Each row is one of 7 crystals that contain germanium, with its calculated formation energy, density and density of states near the Fermi level. The method was PBEsol, and the program was VASP. These calculations do not show whether all of these crystals can be made. Some exist only on paper.

```
crystal       structure  formation energy (eV/atom)  density (g/cm³)  DOS within 0.2 eV of the Fermi level (states/eV per atom)
Si3GeC4              Pm                        0.68            2.910                                                       0.27
LaGe3        Cu3Au type                       -0.50            7.061                                                       0.59
LaGaPt2Ge          Pmm2                       -0.99           11.707                                                       0.55
WGe                Pmma                        0.34           14.263                                                       0.93
ZrSi3Ge2C2           Cm                       -0.04            4.876                                                       0.13
Ti3NbSi2Ge2        Pmm2                       -0.49            5.904                                                       0.51
Ti2Nb2Si3Ge        Pmm2                       -0.48            5.998                                                       0.51
```

At the top for density stands WGe, with 14.263 g/cm³. At the bottom stands Si3GeC4, with 2.910 g/cm³. Where the density is higher, the density of states near the Fermi level is mostly higher too.

LaGaPt2Ge and LaGe3 go against this. LaGaPt2Ge has the higher density (11.707 g/cm³ against 7.061 g/cm³) but the lower density of states near the Fermi level (0.55 states/eV per atom against 0.59 states/eV per atom). Split the table. The 4 crystals that contain silicon average 4.922 g/cm³ in density, the remaining ones 11.010 g/cm³.